Calculated effective electron mass, formation energy and band gap of crystals of four elements

Using VASP 6.6.1 at the PBE level, we have calculated the effective electron mass, formation energy and band gap of 9 crystals of four elements. The results are collected in the table below. The mean atomic mass listed in the table is obtained from the composition alone and not from the calculations.

```
crystal     structure  mean atomic mass (u)  electron mass (mₑ)  formation energy (eV/atom)  band gap (eV)
MgZr4ZnO10       Amm2                    38                 1.8                       -3.07          4.254
K2MgSiO4        F-43m                    24                 0.5                       -2.37          2.820
PbSbPO6          P312                    51                 0.4                       -1.58          2.432
CsAlSO           Imma                    52                 0.3                       -1.87          2.996
Na6TeSCl2          C2                    37                 0.3                       -1.23          2.081
YSc2Al3N6        P2/m                    29                 0.3                       -1.28          0.778
Al5In2BN8        P3m1                    30                 0.3                       -0.76          0.912
Mg2Cd4TeS5       P3m1                    66                 0.1                       -0.80          0.361
AlGaIn4N6          Cm                    53                 0.1                       -0.21          0.353
```

Of the crystals considered, MgZr4ZnO10 has the largest band gap, at 4.254 eV, whereas AlGaIn4N6 has the smallest, at 0.353 eV. In broad terms, the band gap tends to be smaller where the formation energy is higher. CsAlSO and K2MgSiO4 run counter to this tendency. The formation energy of CsAlSO (-1.87 eV/atom) exceeds that of K2MgSiO4 (-2.37 eV/atom), whereas the band gap of CsAlSO (2.996 eV) is larger than that of K2MgSiO4 (2.820 eV). The 4 crystals that contain oxygen have a mean band gap of 3.125 eV, compared with 0.897 eV for the remainder.

As is typical of PBE, the calculated band gaps are expected to lie below experimental values. It should be borne in mind that such calculations cannot show whether every crystal considered here can be made, and some are purely hypothetical.